This table gives the maximum atomic spin moment and density of 16 crystals that contain oxygen, as obtained from rVV10 calculations carried out in the unnamed plane-wave code. It should be kept in mind that such calculations cannot tell whether every one of these crystals can actually be made. Some are known only on paper.

| crystal | max. spin moment of an atom (μB) | density (g/cm³) |
|---|---|---|
| CrH2O2 (Cmc2_1) | 2.988 | 3.1 |
| MnFeH4O4 (P2/m) | 4.181 | 3.4 |
| FeNiH4O4 (P2/m) | 3.445 | 3.7 |
| CoH2O2 (C2/m) | 2.491 | 3.8 |
| NiCuH4O4 (P-1) | 1.607 | 3.9 |
| NiH2O2 (C2/m) | 1.576 | 3.9 |
| NiH2O2 (P-3m1) | 1.602 | 3.9 |
| TiCrBr2O2 (Pmm2) | 2.567 | 4.4 |
| TiV3O8 (P2/m) | 0.928 | 4.4 |
| NaCa2OsO6 (Fm-3m) | 0.193 | 5.0 |
| Ga2Fe2O5 (P-3m1) | 3.601 | 5.4 |
| In2NiO4 (spinel) | 1.521 | 6.3 |
| NiO (rock salt) | 1.493 | 6.5 |
| Sr2HfRuO6 (P4/mmm) | 1.120 | 6.8 |
| TiTa3O8 (P2/m) | 0.374 | 8.4 |
| CoHgPb2O4 (P4/mmm) | 1.133 | 9.0 |

Among the crystals in the table, MnFeH4O4 has the largest maximum atomic spin moment (4.181 μB) and NaCa2OsO6 has the smallest maximum atomic spin moment (0.193 μB). In most cases, a larger maximum atomic spin moment goes together with a lower density.

Ga2Fe2O5 is an exception to this trend: its maximum atomic spin moment is larger than that of NiCuH4O4 (3.601 μB against 1.607 μB), yet its density is higher (5.4 g/cm³ against 3.9 g/cm³). Averaged over the 3 crystals that contain iron, the maximum atomic spin moment is 3.742 μB. For the others, the mean is 1.507 μB.